## Isotopically pure lattice thermal conductivity at 300 K and elastic constant C33 of crystals of space group I-4m2

What follows are calculated isotopically pure lattice thermal conductivity at 300 K and elastic constant C33 for 10 crystals of space group I-4m2. I did the calculations in the unnamed plane-wave code at the PBEsol level.

\begin{tabular}{lrr}
\hline
crystal & lattice thermal conductivity at 300 K, single isotopes (W/(m K)) & C33 (GPa) \\
\hline
Mg2Zn2CdS5 & 10.2 & 86 \\
MgZn4Te5 & 11.4 & 66 \\
Mg2Zn2CdSe5 & 6.8 & 72 \\
Ga3In2N5 & 81.5 & 229 \\
GaIn2Bi3 & 3.0 & 51 \\
GaIn2SbAs2 & 7.9 & 77 \\
Mg2Zn2CdTe5 & 5.5 & 57 \\
In2CuAsSe2 & 7.6 & 77 \\
AlGa4P5 & 48.7 & 133 \\
GaIn2Sb3 & 9.6 & 67 \\
\hline
\end{tabular}

I get the highest elastic constant C33 for Ga3In2N5 (229 GPa) and the lowest elastic constant C33 for GaIn2Bi3 (51 GPa). As far as I can see, isotopically pure lattice thermal conductivity at 300 K and elastic constant C33 tend to rise together here.

An exception I noticed is MgZn4Te5: its isotopically pure lattice thermal conductivity at 300 K of 11.4 W/(m K) is above the 7.6 W/(m K) of In2CuAsSe2, but its elastic constant C33, 66 GPa, is lower than the 77 GPa I get for In2CuAsSe2. For the series Mg2Zn2CdS5 86 GPa, Mg2Zn2CdSe5 72 GPa, Mg2Zn2CdTe5 57 GPa, the elastic constant C33 decreases at each step down the group.